For 7 crystals that contain sulfur, effective hole mass, band gap and mean nearest-neighbour distance were calculated with r2SCAN+D3(BJ) in VASP, and the table gives the results.

```
crystal,structure,hole mass (mₑ),band gap (eV),mean nearest-neighbour distance (Å)
GaInS3,Cmc2_1,0.805,2.29,2.3274
Al2SeS,Cm,0.513,1.79,2.3532
Zr2SeS3,Cm,0.720,1.01,2.5783
W4TeSe6S,Cm,0.884,0.98,2.5148
BiSb5Te3Se4S2,P1,0.465,0.73,2.7802
Bi3SbSe4S2,Cm,0.308,0.54,2.8006
ZrTiSe2S2,P3m1,0.209,0.34,2.5352
```

As a rule, though not in every case, the crystals with a larger band gap also have a larger effective hole mass. Al2SeS and W4TeSe6S go against this tendency. The band gap of Al2SeS is 1.79 eV and that of W4TeSe6S is 0.98 eV, but the effective hole mass of Al2SeS, 0.513 mₑ, is smaller than that of W4TeSe6S, 0.884 mₑ. W4TeSe6S has the largest effective hole mass in the table, 0.884 mₑ. The smallest belongs to ZrTiSe2S2, with 0.209 mₑ.